**Calculated Fermi velocity and density for crystals of two elements**

Each row of the table is one of 9 crystals of two elements. The columns hold Fermi velocity and density, and these were computed in ABINIT 10.8.3 with LDA. As a rule, LDA underestimates volumes slightly. The densities it gives are then slightly too high.

```json
[
  {"crystal": "AgIr3 (P4/mmm)", "mean Fermi velocity (×10⁵ m/s)": 5.343, "density (g/cm³)": 19.79},
  {"crystal": "NiCu3 (P-6m2)", "mean Fermi velocity (×10⁵ m/s)": 5.404, "density (g/cm³)": 9.75},
  {"crystal": "NbAs (rock salt)", "mean Fermi velocity (×10⁵ m/s)": 5.533, "density (g/cm³)": 8.03},
  {"crystal": "Ni2Si (I4/mmm)", "mean Fermi velocity (×10⁵ m/s)": 6.781, "density (g/cm³)": 6.88},
  {"crystal": "NbP (rock salt)", "mean Fermi velocity (×10⁵ m/s)": 6.928, "density (g/cm³)": 6.61},
  {"crystal": "NbC (rock salt)", "mean Fermi velocity (×10⁵ m/s)": 8.242, "density (g/cm³)": 8.02},
  {"crystal": "WN (NiAs type)", "mean Fermi velocity (×10⁵ m/s)": 8.402, "density (g/cm³)": 16.88},
  {"crystal": "HfN (rock salt)", "mean Fermi velocity (×10⁵ m/s)": 11.378, "density (g/cm³)": 14.54},
  {"crystal": "ZnCu (CsCl type)", "mean Fermi velocity (×10⁵ m/s)": 12.952, "density (g/cm³)": 9.08}
]
```

The highest Fermi velocity in this set belongs to ZnCu, and the lowest Fermi velocity belongs to AgIr3. Their values are 12.952 ×10⁵ m/s and 5.343 ×10⁵ m/s. The Fermi velocity and the density show no clear relation in this table. The Fermi velocity alone does not fix the density. NbC and WN have a similar Fermi velocity, 8.242 ×10⁵ m/s and 8.402 ×10⁵ m/s, and still a clearly different density, 8.02 g/cm³ and 16.88 g/cm³.